For 10 crystals of space group I4/mmm that contain iridium the calculated density, formation energy and mean nearest-neighbour distance are given below. The calculations used PBE and were run in VASP.

\begin{tabular}{lrrr}
\hline
crystal & density (g/cm³) & formation energy (eV/atom) & mean nearest-neighbour distance (Å) \\
\hline
Sr2IrO4 & 7.18 & -1.939 & 2.14 \\
Co4IrSi10 & 5.88 & -0.469 & 2.33 \\
Co2IrSi6 & 6.45 & -0.468 & 2.34 \\
Ni2IrSi6 & 6.25 & -0.420 & 2.38 \\
BaIr2B2 & 10.06 & -0.505 & 2.40 \\
CoIr2Si6 & 7.69 & -0.479 & 2.40 \\
NiIr2Si6 & 7.59 & -0.470 & 2.42 \\
Co2Ir & 14.07 & 0.072 & 2.52 \\
Ni2CuIr & 12.76 & 0.036 & 2.56 \\
ZnGa2Ir2 & 12.24 & -0.109 & 2.60 \\
\hline
\end{tabular}

On the whole, the mean nearest-neighbour distance rises with the density: where the density is higher, the mean nearest-neighbour distance is mostly larger too. The tendency does not hold for Sr2IrO4 and Ni2IrSi6. Although Sr2IrO4 has the higher density, 7.18 g/cm³ compared with 6.25 g/cm³, its mean nearest-neighbour distance of 2.14 Å is smaller than the 2.38 Å of Ni2IrSi6. ZnGa2Ir2 has the largest mean nearest-neighbour distance here, at 2.60 Å, and Sr2IrO4 the smallest, at 2.14 Å.

Volumes from PBE usually come out a little larger than measured, which makes the densities slightly too low.